For 8 crystals that contain indium, the formation energy and density of states near the Fermi level were calculated with PBEsol using the unnamed plane-wave code. The results are given in the table.

```
crystal            formation energy (eV/atom)  DOS within 0.2 eV of the Fermi level (states/eV per atom)
In4Au (Ccce)                          -0.1216                                                       0.38
In3Cu2 (C2/m)                          0.1385                                                       0.36
La3InN (Pm-3m)                        -0.9261                                                       0.50
InAgSn (R3m)                           0.0494                                                       0.42
InCd (Fd-3m)                           0.0750                                                       0.40
InGeSbTe4 (I-4m2)                     -0.0583                                                       0.39
GaIn (CsCl type)                       0.0520                                                       0.41
In2CuAu3 (P4mm)                       -0.1056                                                       0.31
```

Sorting the crystals by density of states near the Fermi level does not produce any clear ordering in formation energy. Among the listed crystals, the formation energy is highest for In3Cu2 (0.1385 eV/atom) and lowest for La3InN (-0.9261 eV/atom).